In the unnamed code, with HSE06, the maximum gap near the Fermi level, distance to the site's neighbours and change in volume per atom were calculated for 12 point defects in crystals that contain silicon, and the table reports the results.

```
crystal   crystal structure                      defect  max. gap near the Fermi level (eV)  mean distance to neighbours (Å)  change in volume (%)
Y2Si2O7              P2_1/m   H-doped, cell of 44 atoms                                4.06                             1.75                 −0.35
SiN2                   Pa-3   B-doped, cell of 48 atoms                                6.29                             1.85                 −0.99
Si2N2O               Cmc2_1                    12.5% Ru                                2.75                             1.90                  3.40
SiO2                 rutile                    6.25% Se                                5.09                             1.95                  2.79
Si3N4                P6_3/m                    8.33% Nb                                2.16                             1.96                  3.79
SiC                    P3m1   O-doped, cell of 70 atoms                                2.13                             2.05                  0.14
In2Si2O7               C2/m  Zr-doped, cell of 44 atoms                                4.56                             2.11                  1.23
CdSiP2                I-42d  Pt-doped, cell of 40 atoms                                1.15                             2.36                 −1.66
Cu2SiS3              Cmc2_1  Cd-doped, cell of 36 atoms                                0.99                             2.53                  2.45
Si                     Cmcm  Bi-doped, cell of 60 atoms                                0.70                             2.65                  1.10
BaSi2                  Pnma  Mg-doped, cell of 24 atoms                                0.81                             2.68                  0.61
Sr3SiO                 Pnma   S-doped, cell of 40 atoms                                1.02                             2.80                  4.16
```

The largest maximum gap near the Fermi level in the table belongs to B-doped SiN2 (6.29 eV), the smallest to Bi-doped Si (0.70 eV). Where the maximum gap near the Fermi level is larger, the distance to the site's neighbours is usually smaller. With a maximum gap near the Fermi level of 5.09 eV, SiO2 with 6.25% Se exceeds H-doped Y2Si2O7 (4.06 eV) in this respect, yet the distance to the site's neighbours of SiO2 with 6.25% Se, 1.95 Å, is larger than that of H-doped Y2Si2O7, 1.75 Å.